# Calculated maximum zone-centre phonon frequency without LO shift, minimum optical phonon frequency and basal-plane product of resistivity and mean free path for crystals of space group P3m1 that contain platinum

For 6 crystals of space group P3m1 that contain platinum, the maximum zone-centre phonon frequency without LO shift, minimum optical phonon frequency and basal-plane product of resistivity and mean free path were calculated with PBEsol, using VASP, and the results are collected in the following table.

| crystal | max. phonon at Γ, no LO shift (cm⁻¹) | min. optical phonon at Γ (cm⁻¹) | basal-plane product of resistivity and mean free path (×10⁻¹⁶ Ω m²) |
|---|---|---|---|
| Al3NiPt | 383.7 | 150 | 13.41 |
| CoNiPt | 281.6 | 93 | 5.06 |
| Al2CuPt | 365.0 | 73 | 8.99 |
| InAuPtSn | 185.1 | 73 | 8.21 |
| AlCuPt2 | 368.1 | 54 | 9.02 |
| AgPt2Ru | 221.2 | 44 | 6.40 |

The largest basal-plane product of resistivity and mean free path is found for Al3NiPt and the smallest for CoNiPt. In general, a higher maximum zone-centre phonon frequency without LO shift goes together with a larger basal-plane product of resistivity and mean free path. CoNiPt and InAuPtSn form an exception: with maximum zone-centre phonon frequency without LO shift values of 281.6 cm⁻¹ and 185.1 cm⁻¹, the basal-plane product of resistivity and mean free path of CoNiPt (5.06 ×10⁻¹⁶ Ω m²) is smaller than that of InAuPtSn (8.21 ×10⁻¹⁶ Ω m²). Averaged over the 3 crystals that contain aluminium, the basal-plane product of resistivity and mean free path is 10.47 ×10⁻¹⁶ Ω m². For the remaining crystals the mean is 6.56 ×10⁻¹⁶ Ω m².